Calculated outward shift of the neighbours, maximum shift of a host atom, density of states near the Fermi level and defect formation energy of point defects in crystals that contain aluminium

Given below: outward shift of the neighbours, maximum shift of a host atom, density of states near the Fermi level and defect formation energy of 12 point defects in crystals that contain aluminium. All values were calculated with PBE, using the unnamed plane-wave code.

```
crystal,crystal structure,defect,mean outward shift of neighbours (Å),max. shift of a host atom (Å),DOS within 0.4 eV of the Fermi level (states/eV per atom),defect formation energy (eV)
AlGa5Ru6,Pmmm,"Al-on-Ga antisite (site 1 of 3), cell of 24 atoms",0.0,0.02,0.793,-0.756
ZrHfAl4C5,R3m,"C vacancy (site 4 of 5), cell of 32 atoms",0.1,0.46,0.082,0.478
AlCu,R-3m,"Al-on-Cu antisite, cell of 32 atoms",0.0,0.08,0.320,0.501
AlAg,R-3m,"Ag vacancy, cell of 31 atoms",0.0,0.05,0.352,0.527
Al13Os4,C2/m,"Al vacancy (site 4 of 7), cell of 33 atoms",-0.1,0.57,0.326,0.786
V2AlO4,I4_1/amd,"V vacancy, cell of 27 atoms",0.1,0.16,0.491,1.373
Al2NiRu,P4/mmm,"Ni vacancy, cell of 31 atoms",0.0,0.05,0.381,1.393
Al5NiPt2Ru2,P4mm,"Ru vacancy (next to 8 Al, 1 Pt and 5 Ru), cell of 39 atoms",0.0,0.07,0.384,1.499
Ti2AlC,P6_3/mmc,"Al-on-Ti antisite, cell of 32 atoms",0.0,0.03,0.408,1.812
Ca3Al2Ge2,Immm,"Ca vacancy (7-fold site), cell of 34 atoms",0.0,0.43,0.303,2.161
HfAl2,P6_3/mmc,"Hf-on-Al antisite (site 1 of 2), cell of 36 atoms",0.0,0.07,0.490,3.054
Hf4AlN3,P6_3/mmc,"Al-on-N antisite (site 1 of 2), cell of 48 atoms",0.2,0.33,0.258,6.952
```

No clear link between outward shift of the neighbours and defect formation energy is visible here. Of the crystals, 3 contain hafnium. Their mean defect formation energy is 3.495 eV, against 1.033 eV for the others.

Defect energies are given for neutral defects, with atoms exchanged with the pure elements.